The table lists the mean nearest-neighbour distance and surface energy of 9 films with (111) faces. All values were calculated with EAM in LAMMPS.

```json
[
  {"crystal": "Al2Cu(111)", "crystal structure": "antifluorite", "film": "9.9 Å", "mean nearest-neighbour distance (Å)": 2.444, "surface energy (J/m²)": 1.054},
  {"crystal": "Fe3Pt(111)", "crystal structure": "Cu3Au type", "film": "10.6 Å", "mean nearest-neighbour distance (Å)": 2.503, "surface energy (J/m²)": 2.091},
  {"crystal": "Cu3Au(111)", "crystal structure": "Cu3Au type", "film": "6.4 Å", "mean nearest-neighbour distance (Å)": 2.574, "surface energy (J/m²)": 1.317},
  {"crystal": "W(111)", "crystal structure": "bcc", "film": "10.0 Å", "mean nearest-neighbour distance (Å)": 2.682, "surface energy (J/m²)": 3.330},
  {"crystal": "Nb(111)", "crystal structure": "bcc", "film": "6.7 Å", "mean nearest-neighbour distance (Å)": 2.688, "surface energy (J/m²)": 2.502},
  {"crystal": "Ru(111)", "crystal structure": "fcc", "film": "11.0 Å", "mean nearest-neighbour distance (Å)": 2.707, "surface energy (J/m²)": 2.675},
  {"crystal": "AuPd3(111)", "crystal structure": "Cu3Au type", "film": "6.8 Å", "mean nearest-neighbour distance (Å)": 2.730, "surface energy (J/m²)": 1.354},
  {"crystal": "Ta(111)", "crystal structure": "bcc", "film": "22.0 Å", "mean nearest-neighbour distance (Å)": 2.798, "surface energy (J/m²)": 2.526},
  {"crystal": "Al3Ag(111)", "crystal structure": "Cu3Au type", "film": "7.0 Å", "mean nearest-neighbour distance (Å)": 2.820, "surface energy (J/m²)": 0.952}
]
```

No clear trend links the mean nearest-neighbour distances to the surface energies in these data. The surface energy is highest for W(111), at 3.330 J/m², and lowest for Al3Ag(111), at 0.952 J/m².